9 single layers were calculated with r2SCAN+D3(BJ) in VASP 6.6.1. The table gives their work function and density of states near the Fermi level.

\begin{tabular}{lrr}
\hline
crystal & work function (eV) & DOS within 0.2 eV of the Fermi level (states/eV per atom) \\
\hline
IrO2 & 6.66 & 0.8 \\
VSe2 & 5.14 & 0.8 \\
V2Se & 4.06 & 0.8 \\
GaSb & 4.44 & 0.4 \\
TaMo3Se8 & 5.46 & 0.4 \\
NbW2S6 & 5.92 & 0.3 \\
Zr2TiTe6 & 4.95 & 0.3 \\
HfTe2 & 4.77 & 0.2 \\
Zr2Te3Se & 5.00 & 0.1 \\
\hline
\end{tabular}

IrO2 has the largest work function in the table, 6.66 eV, and V2Se the smallest, 4.06 eV. No clear relation between work function and density of states near the Fermi level appears in this table.